## Calculated defect formation energy, maximum atomic spin moment and gap between filled and empty levels of point defects in crystals that contain oxygen

Calculations with r2SCAN+rVV10 in the unnamed plane-wave code supply the defect formation energy, maximum atomic spin moment and gap between filled and empty levels of 8 point defects in crystals that contain oxygen, and these values make up the table below.

| crystal | crystal structure | defect | defect formation energy (eV) | max. spin moment of an atom (μB) | gap between filled and empty levels (eV) |
|---|---|---|---|---|---|
| ZrTi3O8 | P2/m | O vacancy (site 2 of 4), cell of 47 atoms | 5.341 | 0.252 | 0.042 |
| Li2VAlO4 | Pmmn | V-on-Li antisite, cell of 32 atoms | 2.898 | 1.738 | 0.577 |
| MgO | rock salt | F interstitial, cell of 55 atoms | 2.357 | 0.634 | 2.258 |
| Sr2GaSbO6 | I4/m | Sb vacancy, cell of 39 atoms | 13.260 | 0.679 | 0.000 |
| ScInO3 | R32 | Sc vacancy, cell of 39 atoms | 14.670 | 0.637 | 0.445 |
| LaOF | R-3m | F vacancy, cell of 23 atoms | 6.766 | 0.044 | 0.984 |
| Lu3GaO6 | R-3 | Ga vacancy (site 2 of 2), cell of 39 atoms | 10.031 | 0.268 | 0.000 |
| Na2O | antifluorite | Na vacancy, cell of 47 atoms | 0.709 | 0.151 | 0.000 |

For these crystals, knowing the defect formation energy tells us little about the gap between filled and empty levels.